The table lists the calculated work function and density of states near the Fermi level of 7 films that contain copper, obtained with r2SCAN in the unnamed plane-wave code. Structures had previously been relaxed with PBE.

| crystal | crystal structure | film | work function (eV) | DOS within 0.2 eV of the Fermi level (states/eV per atom) |
|---|---|---|---|---|
| Mg2Cu3Au(001) | – | 13 Å, Mg at the surface | 3.675 | 0.34 |
| In4CuAg(100) | I422 | 10.3 Å | 3.992 | 0.46 |
| NaCu4Sb2(11-20) | R-3m | 8.6 Å | 4.269 | 0.41 |
| AlNiCu(010) | Cm | 5.5 Å | 4.338 | 0.50 |
| Cu5Au(001) | – | 13 Å, Cu at the surface | 4.782 | 0.29 |
| CuPt(11-20) | R-3m | 9.6 Å | 4.856 | 0.52 |
| CuAu4(10-11) | R-3m | 5.0 Å | 5.147 | 0.31 |

CuPt(11-20) has the highest density of states near the Fermi level in the table, at 0.52 states/eV per atom, and Cu5Au(001) the lowest, at 0.29 states/eV per atom. Across the table, density of states near the Fermi level does not follow work function in any evident way. For the 3 crystals that contain gold, the mean density of states near the Fermi level is 0.31 states/eV per atom, against 0.47 states/eV per atom for the others.